Crystals that contain palladium: entropy at 298 K, density, elastic constant C11 and Debye temperature

The entropy at 298 K, density, elastic constant C11 and Debye temperature in the following table were computed in UPET 0.3.1 with PET-OMAD-S, for 11 crystals that contain palladium.

```
crystal                entropy at 298 K (J/(K·mol of atoms))  density (g/cm³)  C11 (GPa)  elastic Debye temperature (K)
ZnPdF6 (R-3)                                            23.6            4.825         61                          334.9
BePd2 (I4/mmm)                                          27.9           10.116        322                          385.1
ZrPdSi (half-Heusler)                                   28.8            6.835        194                          353.8
VPd (P4/mmm)                                            29.9            9.609        412                          484.9
LiMgPdSn (F-43m)                                        32.3            6.420         95                          303.2
SrPd2Si2 (I4/mmm)                                       32.8            6.557        153                          330.5
HfPdSn (half-Heusler)                                   37.6           10.819        194                          266.9
TlPd3 (I4/mmm)                                          40.3           13.521        203                          242.8
HfPdPb (half-Heusler)                                   40.4           12.668        163                          226.2
PdTe2 (CdI2 type)                                       41.8            8.426        131                          211.8
BaPd2 (cubic Laves)                                     44.2            9.345        109                          214.7
```

As a rule, a higher elastic constant C11 goes with a higher density in this table, with some exceptions. This does not hold for VPd and HfPdPb. Although VPd has a higher elastic constant C11, 412 GPa against 163 GPa, its density of 9.609 g/cm³ is lower than the 12.668 g/cm³ of HfPdPb. TlPd3 has the highest density in the table, 13.521 g/cm³, and ZnPdF6 the lowest, 4.825 g/cm³.